## Computed ionisation energy and minimum direct gap for single layers

Calculation setup: r2SCAN, code unnamed. The table gives ionisation energy and minimum direct gap for 9 single layers. Before these calculations, all crystal structures were relaxed with rVV10.

\begin{tabular}{lrr}
\hline
crystal & ionisation energy (eV) & minimum direct gap (eV) \\
\hline
SnSe & 4.58 & 1.3 \\
SnSb2Te4 & 5.03 & 0.9 \\
FePTe3 & 5.10 & 0.4 \\
BAs & 5.16 & 1.0 \\
Ge2BrN & 5.71 & 1.4 \\
PdS2 & 5.81 & 1.8 \\
Sc2TeSe2 & 6.04 & 1.7 \\
BN & 6.07 & 5.3 \\
SnS2 & 7.16 & 2.1 \\
\hline
\end{tabular}

As a rule, ionisation energy and minimum direct gap go up together here: a higher ionisation energy mostly comes with a larger minimum direct gap. FePTe3 and SnSe do not fit the tendency. The ionisation energy of FePTe3 is higher (5.10 eV against 4.58 eV), while its minimum direct gap is smaller (0.4 eV against 1.3 eV).

Sc2TeSe2 and BN have nearly the same ionisation energy (6.04 eV and 6.07 eV) but clearly different minimum direct gap (1.7 eV and 5.3 eV). Of all entries, BN has the largest minimum direct gap, at 5.3 eV. FePTe3 has the smallest, at 0.4 eV.